## Point defects in crystals that contain selenium: distance to the site's neighbours and change in volume per atom

The table below gives distance to the site's neighbours and change in volume per atom for 13 point defects in crystals that contain selenium, calculated with PET-OMat-S+D3(BJ) using UPET 0.3.1.

| crystal | crystal structure | defect | mean distance to neighbours (Å) | change in volume (%) |
|---|---|---|---|---|
| BiSbTeSe2 | Cm | P-doped, cell of 30 atoms | 2.7320 | −2.144 |
| Ga2In2Se3S | P3m1 | Pd-doped, cell of 32 atoms | 2.5059 | −1.838 |
| Mo2TeSe3 | P3m1 | P-doped, cell of 24 atoms | 2.4463 | −1.803 |
| SbSeI | Pnma | Te-doped, cell of 24 atoms | 2.9880 | −1.194 |
| Mg3Te2Se | Imm2 | Zn-doped, cell of 30 atoms | 2.6104 | −0.946 |
| Cd4Se3S | R3m | 6.25% Au | 2.5658 | −0.824 |
| W2TeSe3 | P3m1 | 11.1% P | 2.4478 | −0.734 |
| GaInTeSe | P-6m2 | Hg-doped, cell of 32 atoms | 2.8251 | −0.705 |
| Ba3SrH6Se12N2 | P-6 | S-doped, cell of 24 atoms | 1.6508 | −0.588 |
| Ga4Te3Se | P3m1 | Cd-doped, cell of 32 atoms | 2.7259 | 0.247 |
| In2SeS | P-6m2 | I-doped, cell of 32 atoms | 2.9436 | 1.560 |
| ZnCd2SeS2 | P3m1 | 25% As | 2.5828 | 1.736 |
| HfSnSe3S | P3m1 | Te-doped, cell of 24 atoms | 2.8756 | 3.463 |

The largest distance to the site's neighbours here is that of Te-doped SbSeI, 2.9880 Å, and the smallest is that of S-doped Ba3SrH6Se12N2, 1.6508 Å. In this table the change in volume per atom and the distance to the site's neighbours show no clear relation.